**Table of minimum direct gaps for crystals of space group Pmmn**

Below you find the minimum direct gaps for 8 crystals of space group Pmmn. The numbers are calculated values. We used LDA in CP2K 2026.2. The mean atomic mass is listed for comparison. It is worked out from the formula alone.

\begin{tabular}{lrr}
\hline
crystal & minimum direct gap (eV) & mean atomic mass (u) \\
\hline
ZrIN & 1.10 & 77.4 \\
GaSBr & 1.33 & 60.6 \\
ZrBrN & 1.71 & 61.7 \\
ZrNCl & 1.77 & 46.9 \\
V2O5 & 1.82 & 26.0 \\
ZrTiO4 & 2.20 & 33.8 \\
MgZnO2 & 2.20 & 30.4 \\
AlClO & 6.00 & 26.1 \\
\hline
\end{tabular}

The minimum direct gap and the mean atomic mass mostly move in opposite directions here. Where the minimum direct gap is larger, the mean atomic mass is usually lower. Compare ZrTiO4 with V2O5. The minimum direct gap is 2.20 eV for ZrTiO4 and 1.82 eV for V2O5. By the tendency, you would expect the opposite of what we find: the mean atomic mass of ZrTiO4 is higher, 33.8 u against 26.0 u. The mean minimum direct gap is 3.06 eV for the 4 crystals that contain oxygen. It is 1.48 eV for all the others.